**A table of shear modulus and maximum zone-centre phonon frequency without LO shift for crystals that contain indium**

Let me start with what is in the table: 16 crystals that contain indium and their shear modulus and maximum zone-centre phonon frequency without LO shift, each value from a UPET 0.3.1 calculation with PET-OMat-S+D3(BJ).

| crystal | structure | shear modulus (GPa) | max. phonon at Γ, no LO shift (cm⁻¹) |
|---|---|---|---|
| In8Te3Se3S2 | P3m1 | 13.3 | 238.1 |
| Ga5InP6 | Cm | 44.6 | 382.7 |
| In3Sb3Te8Se | Cm | 13.2 | 164.4 |
| GaIn2P3 | Cmc2_1 | 37.4 | 362.3 |
| AlGaIn4Sb6 | Cm | 20.2 | 301.2 |
| Ga2In2Se3S | Cm | 16.8 | 286.2 |
| In3BiS6 | P2_1/m | 20.8 | 334.1 |
| ScAlInN3 | P2_1 | 62.5 | 688.4 |
| GaIn3Se4 | P2_1/m | 15.4 | 251.2 |
| InAlSb2 | R3m | 20.0 | 306.8 |
| InSb3Te3Se3 | R3m | 15.2 | 190.7 |
| InS | P6_3/mmc | 17.8 | 295.6 |
| Al2In3SbP4 | Cm | 31.1 | 425.6 |
| ScInN2 | R3m | 46.2 | 581.9 |
| GaIn5Te3Se3 | Cm | 13.0 | 238.9 |
| In4Se3S | R3m | 12.6 | 257.4 |

On the whole, maximum zone-centre phonon frequency without LO shift and shear modulus go up together, in the sense that crystals whose maximum zone-centre phonon frequency without LO shift is higher mostly have a higher shear modulus. Take In4Se3S and InSb3Te3Se3, though. The maximum zone-centre phonon frequency without LO shift of In4Se3S is higher, 257.4 cm⁻¹ to 190.7 cm⁻¹, but its shear modulus, at 12.6 GPa, is lower than the 15.2 GPa of InSb3Te3Se3. If we look down the maximum zone-centre phonon frequency without LO shift column, ScAlInN3 has the highest maximum zone-centre phonon frequency without LO shift, 688.4 cm⁻¹, while In3Sb3Te8Se has the lowest maximum zone-centre phonon frequency without LO shift, 164.4 cm⁻¹. Split the table into the 7 crystals that contain selenium and the others, and the mean maximum zone-centre phonon frequency without LO shift is 232.4 cm⁻¹ for the first group and 408.7 cm⁻¹ for the second.